# Crystals that contain oxygen: formation energy, density of states near the Fermi level and mean nearest-neighbour distance

What follows is a table of 14 crystals that contain oxygen, each given with its formation energy, density of states near the Fermi level and mean nearest-neighbour distance. None of these figures was measured: they come from calculations with BEEF-vdW, carried out in VASP.

| crystal | structure | formation energy (eV/atom) | DOS within 0.2 eV of the Fermi level (states/eV per atom) | mean nearest-neighbour distance (Å) |
|---|---|---|---|---|
| Zr2Hf2O | P4/mmm | -1.07 | 0.72 | 2.448 |
| Lu2Y2O | P4/mmm | -1.10 | 1.17 | 2.620 |
| Y2Sc2O | P4/mmm | -1.16 | 1.14 | 2.530 |
| Ba3InO | Pm-3m | -1.29 | 0.98 | 3.004 |
| Sr3InO | Pm-3m | -1.34 | 0.89 | 2.850 |
| Y3AlO | Pm-3m | -1.39 | 0.62 | 2.564 |
| Ca3InO | Pm-3m | -1.43 | 0.67 | 2.668 |
| Y3InO | Pm-3m | -1.44 | 0.63 | 2.598 |
| SrCo2O3 | Cmmm | -1.46 | 0.90 | 2.015 |
| RuWO4 | Cmmm | -1.52 | 0.49 | 1.980 |
| BaNaTi2O6 | P4/mmm | -2.73 | 0.52 | 2.152 |
| BaNaNb2O6 | P4/mmm | -2.75 | 0.19 | 2.198 |
| BaNaTa2O6 | P4/mmm | -2.82 | 0.18 | 2.198 |
| BaNaZr2O6 | P4/mmm | -2.91 | 0.60 | 2.277 |

Among these crystals, Lu2Y2O has the highest density of states near the Fermi level, at 1.17 states/eV per atom, and BaNaTa2O6 the lowest, at 0.18 states/eV per atom. Broadly speaking, density of states near the Fermi level and formation energy increase together in this table. The tendency does not hold everywhere. For Ba3InO, the density of states near the Fermi level is 0.98 states/eV per atom, above the 0.72 states/eV per atom of Zr2Hf2O, but the formation energy of Ba3InO, -1.29 eV/atom, is lower than that of Zr2Hf2O, -1.07 eV/atom.

Calculations of this kind cannot show whether all of these crystals can actually be made, and some of them exist only on paper.